This table covers 10 crystals of three elements. For each crystal it gives the bulk modulus, band gap, volume per atom and density. The values come from calculations with vdW-DF2 in SIESTA.

| crystal | bulk modulus (GPa) | band gap (eV) | volume per atom (Å³) | density (g/cm³) |
|---|---|---|---|---|
| CaLiY6 (P-6m2) | 33 | 0.00 | 32.913 | 3.66 |
| LiY6In (P-6m2) | 38 | 0.00 | 30.592 | 4.45 |
| TiPbCl6 (R3) | 22 | 1.87 | 27.937 | 3.48 |
| Li4BrCl3 (Cmmm) | 33 | 5.35 | 18.875 | 2.35 |
| ZnSnO2 (P4mm) | 48 | 1.56 | 18.290 | 4.90 |
| Ti2GeO6 (C2) | 19 | 3.34 | 17.160 | 2.84 |
| Li4PH (I4_1/a) | 29 | 1.38 | 14.634 | 1.13 |
| AlInO3 (R3m) | 157 | 1.68 | 11.905 | 5.29 |
| ScAlO3 (R3m) | 173 | 3.84 | 11.103 | 3.59 |
| ScAlN2 (P4/mmm) | 182 | 0.93 | 10.790 | 3.85 |

Crystals with a higher bulk modulus mostly have a higher density as well. The tendency does not hold for ScAlO3 and LiY6In. The bulk modulus of ScAlO3 is 173 GPa, that of LiY6In is 38 GPa. The density of ScAlO3 is 3.59 g/cm³, that of LiY6In is 4.45 g/cm³, so it is lower for ScAlO3. Li4BrCl3 and TiPbCl6 are another exception. Li4BrCl3 has the higher bulk modulus, with 33 GPa against 22 GPa. Yet its density of 2.35 g/cm³ is lower than that of TiPbCl6, which is 3.48 g/cm³. Take the 3 crystals that contain aluminium. Their bulk moduli average 171 GPa. The remaining crystals average 32 GPa.